The Poisson's ratio, shear modulus and transverse speed of sound of crystals that contain silicon

Using the unnamed code and PBEsol, I worked out the Poisson's ratio, shear modulus and transverse speed of sound of 19 crystals that contain silicon. The results are gathered in the table.

```
crystal        structure  Poisson's ratio  shear modulus (GPa)  transverse speed of sound (km/s)
AuSi           NiAs type            0.419                 21.1                              1.41
HfZn4SiO8            I-4            0.385                 30.6                              2.31
PdPtSiGe          Pmc2_1            0.328                 65.0                              2.45
Ba2SiO4             Pnma            0.312                 33.7                              2.46
Lu2CdSiO6            R-3            0.330                 55.4                              2.55
ThSi2             P6/mmm            0.306                 52.3                              2.55
Ta2SiGe             Cmmm            0.305                 82.4                              2.61
MnCoIrSi           F-43m            0.345                 87.6                              2.77
Ir3Si         Cu3Au type            0.302                150.7                              2.86
Hf6Ta2Si2GeC          C2            0.225                116.0                              2.98
CoPtSi2           Pmc2_1            0.289                101.1                              3.20
AgSi2P3               Cm            0.310                 41.3                              3.33
SnSiO4            I4_1md            0.321                 87.3                              3.87
Si5Ge3             P-43m            0.220                 58.1                              4.04
Sc2TiSiO7             Cm            0.326                 58.0                              4.11
Zr3HfSi8              Cm            0.200                102.4                              4.21
YAlSi2O7              C2            0.300                 72.8                              4.31
NbWSi4              C2/m            0.181                167.3                              4.65
Si3GeN4O2             P1            0.202                 83.4                              5.04
```

Crystals with a higher Poisson's ratio mostly turn out to have a lower transverse speed of sound. The tendency does not hold for Sc2TiSiO7 compared with Ir3Si. Although the Poisson's ratio of Sc2TiSiO7 is higher (0.326 against 0.302), its transverse speed of sound, 4.11 km/s, is higher than the 2.86 km/s of Ir3Si.